For 6 crystals with the Heusler structure that contain rhodium, the following table gives the shear modulus and lattice parameter a as calculated with PBEsol in VASP.

```
crystal  shear modulus (GPa)  a (Å)
LiSc2Rh                33.22  6.485
LiGa2Rh                42.24  5.990
LiIn2Rh                42.38  6.427
LuMnRh2                58.32  6.297
LiAl2Rh                64.60  5.982
Zn2RhRu                71.63  5.961
```

- If you sort the crystals by shear modulus, the lattice parameter a generally falls as you go, if not at every single step.
- Not every crystal fits, though. LiIn2Rh has a higher shear modulus than LiGa2Rh (42.38 GPa against 42.24 GPa), yet a larger lattice parameter a (6.427 Å against 5.990 Å).
- No crystal here goes above the shear modulus of Zn2RhRu, which is 71.63 GPa, or below that of LiSc2Rh, which is 33.22 GPa.
- Here is a series in which a single element moves down its group: LiAl2Rh 64.60 GPa, LiGa2Rh 42.24 GPa, LiIn2Rh 42.38 GPa. The shear modulus follows no steady direction.